### Effective electron masses for crystals that contain arsenic

GPAW was used with PBE+D3 to calculate the effective electron masses of the 9 crystals that contain arsenic tabulated below. Before these calculations, all geometries had been optimised using PBE. The column giving mean atomic mass is obtained from each formula and is not an outcome of the calculations.

| crystal | mean atomic mass (u) | electron mass (mₑ) |
|---|---|---|
| Ga4In4As3P5 (Cm) | 70 | 0.031 |
| Ga2AsP (P-4m2) | 61 | 0.056 |
| AlGaAsP (Pmm2) | 51 | 0.188 |
| Al4GaInAs4P2 (Pmm2) | 55 | 0.108 |
| AlGa3In2AsP5 (P1) | 58 | 0.087 |
| Al2AsP (Pm) | 40 | 0.319 |
| AlGa3In2As5P (P1) | 73 | 0.026 |
| AlGa3In2As3P3 (P1) | 65 | 0.055 |
| Al2SbAs (R3m) | 63 | 0.083 |

As a rule, though not without exception, a larger effective electron mass is accompanied by a lower mean atomic mass in this set. Al2SbAs and Ga2AsP go against this tendency. The effective electron mass of Al2SbAs is larger (0.083 mₑ compared with 0.056 mₑ), but its mean atomic mass, at 63 u, is higher than the 61 u of Ga2AsP. Calculations of this kind cannot tell whether every crystal listed here can be made. Some are known only as theoretical structures.